The table below lists the refractive index, band gap and birefringence of 6 crystals of space group P-3m1, all calculated with LDA in Quantum ESPRESSO. The structures used here were relaxed beforehand with PBEsol.

| crystal | long-wavelength refractive index | band gap (eV) | birefringence, extraordinary less ordinary index |
|---|---|---|---|
| Y2O3 | 2.117 | 4.104 | -0.0419 |
| La2O3 | 2.200 | 3.753 | -0.0150 |
| La2SeO2 | 2.393 | 2.268 | 0.0188 |
| MgBe2N2 | 2.158 | 4.074 | 0.0765 |
| CaBe2N2 | 2.391 | 1.827 | 0.1474 |
| ZnBe2N2 | 2.449 | 3.343 | 0.2459 |

- Crystals with a larger band gap tend to have a lower refractive index, though not in every case.
- An example that goes the other way: the band gap of ZnBe2N2 (3.343 eV) is larger than that of CaBe2N2 (1.827 eV), and still ZnBe2N2 has a higher refractive index, 2.449 compared with 2.391.
- If you sort by band gap, Y2O3 comes out on top with 4.104 eV, while CaBe2N2 sits at the bottom with 1.827 eV.

The band gaps here come from LDA, which usually underestimates them compared with measurement.